## Effective electron mass, minimum direct gap and density for a set of crystals that contain tantalum

We report calculated effective electron mass, minimum direct gap and density for 12 crystals that contain tantalum. Calculations used r2SCAN in VASP 6.6.1.

```
crystal,electron mass (mₑ),minimum direct gap (eV),density (g/cm³)
Cs2TaNbO6 (Fm-3m),0.4,1.94,7.55
ScTaSn2O6 (P4/mmm),0.3,1.96,6.98
LaTaPb2O6 (C2/m),0.4,2.40,8.86
TaPb2BiO6 (C2/m),0.5,2.54,9.92
K3TaNb2O9 (Amm2),0.5,2.82,5.38
TaNO (C2/m),1.2,2.85,8.64
Ca2TaBiO6 (Amm2),0.8,3.86,4.44
La2TaNbO8 (P2),2.4,4.16,6.82
ScTa2AlO8 (P2),1.8,4.30,7.14
YScTaNbO8 (P2),2.2,4.38,6.09
LaScTa2O8 (P2),2.4,4.57,7.26
Mg4Ta2O9 (P-3c1),1.3,4.79,6.21
```

Crystals with a larger effective electron mass tend to have a larger minimum direct gap. Compared with Mg4Ta2O9, La2TaNbO8 has a larger effective electron mass (2.4 mₑ against 1.3 mₑ), while its minimum direct gap is smaller (4.16 eV against 4.79 eV). The largest minimum direct gap is found for Mg4Ta2O9, the smallest minimum direct gap for Cs2TaNbO6.